# Maximum shift of a host atom, density of states near the Fermi level and outward shift of the neighbours in point defects in crystals that contain titanium

The maximum shift of a host atom, density of states near the Fermi level and outward shift of the neighbours shown here were calculated for 6 point defects in crystals that contain titanium with the unnamed code at the r2SCAN level.

```
crystal,crystal structure,defect,max. shift of a host atom (Å),DOS within 0.4 eV of the Fermi level (states/eV per atom),mean outward shift of neighbours (Å)
Hf2Ti2C3N,R-3m,"Ti vacancy, cell of 31 atoms",0.14,0.19,0.11
Ba2TiRuO6,P4/mmm,"O vacancy (next to 2 Ru), cell of 39 atoms",0.10,0.24,0.00
Hf3TiN4,C2/m,"N vacancy (site 4 of 5), cell of 47 atoms",0.06,0.34,-0.01
TiNbAl12W2,Pmmm,"W vacancy, cell of 31 atoms",0.10,0.25,-0.02
Ti3PtSi4,Pm,"Si vacancy (site 3 of 4), cell of 31 atoms",0.19,0.55,-0.04
TiSi2,Cmcm,"Ti vacancy, cell of 29 atoms",0.16,0.26,-0.09
```

- The highest density of states near the Fermi level belongs to the Si vacancy in Ti3PtSi4 with 0.55 states/eV per atom, the lowest density of states near the Fermi level to the Ti vacancy in Hf2Ti2C3N with 0.19 states/eV per atom.
- In general, the outward shift of the neighbours decreases as the density of states near the Fermi level increases, though not in every case.
- The trend does not always hold. The N vacancy in Hf3TiN4 has a higher density of states near the Fermi level than the W vacancy in TiNbAl12W2 (0.34 states/eV per atom against 0.25 states/eV per atom), yet its outward shift of the neighbours is larger: -0.01 Å compared with -0.02 Å.